Below are 9 crystals that contain oxygen with their Young's modulus and elastic constant C33. We computed them with PET-MAD-S 1.6, using UPET.

```
crystal   structure  Young's modulus (GPa)  C33 (GPa)
AlCuO2     P6_3/mmc                 237.75     581.23
CrWO6        P4/mmm                 313.97     543.97
VInSi2O8      I-4m2                 226.36     450.57
Ga2O3          R-3c                 259.69     361.59
K2ZrWO6      P4/mmm                 251.46     278.97
LaLuV2O8      I-4m2                 105.68     273.79
ZnSnO3          R-3                 145.88     235.27
YGaIn2O6         R3                 178.19     218.25
Ba2ZrO4      I4/mmm                 156.99     197.16
```

Of all crystals here, CrWO6 has the highest Young's modulus (313.97 GPa) and LaLuV2O8 the lowest Young's modulus (105.68 GPa). Where the elastic constant C33 is higher, the Young's modulus is usually higher too. AlCuO2 is an exception. Its elastic constant C33 is higher than that of Ga2O3 (581.23 GPa against 361.59 GPa), but its Young's modulus is lower (237.75 GPa against 259.69 GPa). Compare K2ZrWO6 and LaLuV2O8. Their elastic constant C33 is almost the same, 278.97 GPa and 273.79 GPa, but the Young's modulus differs: 251.46 GPa against 105.68 GPa.